Band gaps for crystals that contain germanium

We calculated the band gaps of 9 crystals that contain germanium. The method was PW91, and the program was GPAW 26.7.0. The results are in the table. The geometries came from an earlier relaxation with PBE. We did not calculate the mean atomic mass. We read it off the chemical formula.

```
crystal        structure  mean atomic mass (u)  band gap (eV)
Pt3RuSi3Ge            Pm                   105           0.00
Y2Re4SiGeC2         Amm2                   105           0.00
SiGe3                 Cm                    61           0.28
MgZn3Ge2Sn2N8         P1                    45           0.98
GeSnO4                Cc                    43           2.66
ZnGeN2            Pna2_1                    42           1.71
SiGe3O8             P2/m                    31           1.82
SiGeO4              Cmmm                    27           2.69
Si8GeSnC10          C222                    27           1.36
```

Mean atomic mass and band gap tended to move in opposite directions. A higher mean atomic mass usually came with a smaller band gap. An exception appeared with GeSnO4. Its mean atomic mass of 43 u exceeded the 27 u of Si8GeSnC10. Its band gap of 2.66 eV was nonetheless larger than that of Si8GeSnC10, which was 1.36 eV. Among the crystals that contain oxygen, 3 in all, the band gap averaged 2.39 eV. The remaining crystals averaged 0.72 eV.